This entry collects volume per atom and density of 17 crystals that contain mercury. We calculated everything with rVV10, using VASP. The column for mean atomic mass is just taken from the formula, no calculation involved.

| crystal | structure | volume per atom (Å³) | density (g/cm³) | mean atomic mass (u) |
|---|---|---|---|---|
| Ca2Hg2SbAs | P4mm | 31.9 | 5.9 | 113.00 |
| TiHgSnTe4 | R3m | 31.3 | 6.7 | 125.37 |
| HgSnTeSe | R3m | 29.2 | 7.5 | 131.47 |
| HgS | zinc blende | 27.4 | 7.0 | 116.33 |
| HgS | P3_221 | 25.3 | 7.6 | 116.33 |
| Hg2SeS | Amm2 | 25.1 | 8.5 | 128.05 |
| Hg2SeS | P4/mmm | 23.8 | 8.9 | 128.05 |
| Hg2SeS | R-3m | 23.8 | 8.9 | 128.05 |
| HgSnS2 | Pm | 23.7 | 6.7 | 95.86 |
| BeHgS2 | P-6m2 | 20.3 | 5.6 | 68.43 |
| Ti3Hg | Pm-3n | 17.8 | 8.0 | 86.05 |
| HgPb3O4 | P4/mmm | 17.8 | 10.3 | 110.77 |
| HgO | C2/c | 17.1 | 10.5 | 108.29 |
| HgO | Pnma | 17.1 | 10.5 | 108.29 |
| CdHgO2 | Pmmn | 14.6 | 9.8 | 86.25 |
| InHgB2C2 | P-3m1 | 13.3 | 7.5 | 60.18 |
| LiHgB2C2 | P-3m1 | 10.9 | 6.4 | 42.20 |

There is a general tendency for a larger volume per atom to come with a higher mean atomic mass. Not every pair follows it. For Ca2Hg2SbAs the volume per atom is 31.9 Å³ and for Hg2SeS (Amm2) it is 25.1 Å³, but the mean atomic mass of Ca2Hg2SbAs (113.00 u) is lower than that of Hg2SeS (Amm2) (128.05 u). Ca2Hg2SbAs comes out with the largest volume per atom, 31.9 Å³. The smallest volume per atom belongs to LiHgB2C2, at 10.9 Å³.